## Table of crystals that contain tungsten with mean nearest-neighbour distance, formation energy and density

The table holds 14 crystals that contain tungsten. It lists their mean nearest-neighbour distance, formation energy and density. VASP was used to compute these with PBEsol.

\begin{tabular}{lrrrr}
\hline
crystal & structure & mean nearest-neighbour distance (Å) & formation energy (eV/atom) & density (g/cm³) \\
\hline
WSi2O6 & C222 & 1.66 & -2.3173 & 4.1 \\
LaAgW2O8 & C2/m & 1.93 & -2.3058 & 7.5 \\
Ca2CuWO6 & Fm-3m & 2.08 & -2.2310 & 6.0 \\
W2MoSnO8 & Immm & 1.99 & -1.8692 & 8.5 \\
Co3WSi4 & R3 & 2.31 & -0.4553 & 8.3 \\
Ta3WC4 & R-3m & 2.20 & -0.4539 & 14.9 \\
TaW3Si6Ge2 & Cm & 2.61 & -0.3535 & 10.3 \\
Co3Ni3W2 & Amm2 & 2.48 & -0.1104 & 13.2 \\
Al10CoW & R-3 & 2.66 & -0.0914 & 4.8 \\
WMo3 & P-1 & 2.71 & -0.0056 & 12.7 \\
TaCoW2 & F-43m & 2.69 & 0.0799 & 16.9 \\
FeW & P4/nmm & 2.53 & 0.1190 & 15.0 \\
AlWC2 & P-6m2 & 2.02 & 0.1993 & 8.5 \\
NbW & P3m1 & 2.72 & 0.3615 & 13.5 \\
\hline
\end{tabular}

Crystals with a higher formation energy mostly have a larger mean nearest-neighbour distance as well. This is a tendency, not a strict rule. Compare AlWC2 with TaW3Si6Ge2. The formation energy is higher for AlWC2, at 0.1993 eV/atom against -0.3535 eV/atom. The mean nearest-neighbour distance of AlWC2, 2.02 Å, is nevertheless smaller than that of TaW3Si6Ge2, 2.61 Å. Of all crystals here, NbW has the highest formation energy. Its value is 0.3615 eV/atom. The lowest formation energy is that of WSi2O6, at -2.3173 eV/atom.